Results for crystals of space group R3m: volume per atom, elastic constant C12, elastic constant C13 and Fermi velocity

Listed below are the volume per atom, elastic constant C12, elastic constant C13 and Fermi velocity of 7 crystals of space group R3m, each of them calculated at the LDA level with SIESTA.

| crystal | volume per atom (Å³) | C12 (GPa) | C13 (GPa) | mean Fermi velocity (×10⁵ m/s) |
|---|---|---|---|---|
| TaSiC2 | 11.955 | 128.2 | 117 | 3.863 |
| TaS2 | 17.975 | 72.2 | 14 | 2.901 |
| NbS2 | 18.008 | 67.1 | 14 | 2.640 |
| VGe2Sb | 19.143 | 51.6 | 50 | 2.485 |
| CaSiGe | 22.019 | 36.2 | 28 | 4.318 |
| AlSbP2 | 24.849 | 40.8 | 16 | 4.731 |
| SiPbBiSb | 30.190 | 27.0 | 27 | 9.775 |

The highest elastic constant C12 in the table is found for TaSiC2, namely 128.2 GPa, and the lowest for SiPbBiSb, namely 27.0 GPa. Looking across the table, the volume per atom is mostly smaller where the elastic constant C12 is higher, even if this does not hold for every pair of crystals. AlSbP2 runs against this tendency: its elastic constant C12 of 40.8 GPa is higher than that of CaSiGe (36.2 GPa), yet its volume per atom, 24.849 Å³, is larger than the 22.019 Å³ found for CaSiGe. Volumes calculated with LDA tend to be slightly smaller than measured ones, which makes the resulting densities slightly too high.